Here are 10 point defects in crystals that contain iodine. The distance to the site's neighbours and change in volume per atom in each row come from PBEsol calculations run in the unnamed plane-wave code.

```
crystal        crystal structure                      defect  mean distance to neighbours (Å)  change in volume (%)
CsIO3                        R3m   N-doped, cell of 45 atoms                            1.911                   0.2
LaBi2IO4                  P4/mmm  Mg-doped, cell of 32 atoms                            2.073                   0.0
Cs2PtIBr3                   Amm2   S-doped, cell of 28 atoms                            2.210                  -0.8
Ag4I3Br                     P3m1  Se-doped, cell of 32 atoms                            2.512                  -2.0
NaLiAu2I2Br4                  P1                    16.7% Se                            2.621                  -0.4
Cs2SnI6                    Fm-3m  Ta-doped, cell of 36 atoms                            2.745                  -0.5
ThSnI6                     P-31c  Sc-doped, cell of 32 atoms                            2.863                  -3.8
PtI2                         P-1  Bi-doped, cell of 36 atoms                            3.048                   2.3
La2Al2I                 P6_3/mmc                     12.5% S                            3.119                  -1.4
Cs3Rb3IBr2Cl3               Cmm2  Se-doped, cell of 36 atoms                            3.844                  -0.1
```

The change in volume per atom ranges from -3.8 % for Sc-doped ThSnI6 up to 2.3 % for Bi-doped PtI2. The distance to the site's neighbours and the change in volume per atom vary here without any clear connection.